# Worked example on point defects in crystals that contain gallium: maximum gap near the Fermi level and maximum shift of a host atom

We calculated the maximum gap near the Fermi level and maximum shift of a host atom for 13 point defects in crystals that contain gallium with LDA in GPAW. The results are given in the table.

| crystal | crystal structure | defect | max. gap near the Fermi level (eV) | max. shift of a host atom (Å) |
|---|---|---|---|---|
| GaAlP2 | Cm | Al-on-Ga antisite (site 2 of 2), cell of 32 atoms | 1.39 | 0.01 |
| GaP | zinc blende | Ga interstitial, cell of 33 atoms | 0.61 | 0.10 |
| AlGaInAs3 | Pmm2 | Ga-on-In antisite (site 2 of 2), cell of 24 atoms | 0.42 | 0.13 |
| GaCuSe2 | I-42d | Cu vacancy, cell of 31 atoms | 0.41 | 0.15 |
| Ga5As4P | R3m | Ga vacancy (site 4 of 5), cell of 29 atoms | 0.28 | 0.31 |
| AlGa4As5 | Cm | As vacancy (site 3 of 5), cell of 29 atoms | 0.40 | 0.35 |
| Al2Ga2InAs5 | Imm2 | Al vacancy (site 2 of 2), cell of 29 atoms | 0.47 | 0.36 |
| Ga2AsP | Cmm2 | Ga vacancy (site 4 of 4), cell of 31 atoms | 0.83 | 0.36 |
| Al3Ga4As7 | Cm | Al vacancy (site 1 of 3), cell of 27 atoms | 0.78 | 0.39 |
| GaBAsP | R3m | P vacancy, −1.2% biaxial strain in the (0001) plane, cell of 27 atoms | 0.69 | 0.46 |
| GaIn3As4 | P-43m | As vacancy, cell of 31 atoms | 0.43 | 0.47 |
| ZnGa2Se2S2 | Cmm2 | Ga vacancy, cell of 27 atoms | 0.59 | 0.82 |
| BeGaAgS3 | P-1 | Ga vacancy, cell of 35 atoms | 0.98 | 1.01 |

Comparing the columns for maximum shift of a host atom and maximum gap near the Fermi level revealed no clear tendency in either direction.